Mean nearest-neighbour distance, formation energy and bulk modulus of crystals that contain selenium

For 11 crystals that contain selenium, the mean nearest-neighbour distance, formation energy and bulk modulus were calculated with the unnamed code at the r2SCAN+rVV10 level and are given in the table.

| crystal | structure | mean nearest-neighbour distance (Å) | formation energy (eV/atom) | bulk modulus (GPa) |
|---|---|---|---|---|
| MgZn3Cd2Se3S3 | P31m | 2.437 | -0.93 | 62 |
| Mo2TeSeS2 | R3m | 2.485 | -0.76 | 53 |
| GePb3Se4 | C2/m | 2.653 | -0.38 | 24 |
| GeSe | Pnma | 2.556 | -0.21 | 28 |
| MoSe2 | P6_3/mmc | 2.528 | -0.76 | 50 |
| VMnSn2Se8 | P-1 | 2.559 | -0.55 | 37 |
| GeSnPb6Se8 | Cm | 2.701 | -0.41 | 24 |
| Hf3Te5Se | R3 | 2.785 | -1.07 | 28 |
| Ga3InSe3S | P3m1 | 2.469 | -0.67 | 31 |
| W3MoSe8 | P-6m2 | 2.530 | -0.65 | 51 |
| Al4TeSe2S | P3m1 | 2.471 | -0.74 | 30 |

There is a tendency for the mean nearest-neighbour distance to be smaller in crystals whose bulk modulus is higher. The trend is broken by W3MoSe8 and Ga3InSe3S. With 51 GPa, W3MoSe8 has a higher bulk modulus than Ga3InSe3S with 31 GPa, but the mean nearest-neighbour distance of W3MoSe8 (2.530 Å) is larger than that of Ga3InSe3S (2.469 Å). MoSe2 and Al4TeSe2S form another exception. Although MoSe2 has a higher bulk modulus than Al4TeSe2S (50 GPa and 30 GPa), the mean nearest-neighbour distance of MoSe2 (2.528 Å) is larger than that of Al4TeSe2S (2.471 Å). Averaged over the 3 crystals that contain molybdenum, the bulk modulus is 51 GPa, compared with 33 GPa for the remaining crystals.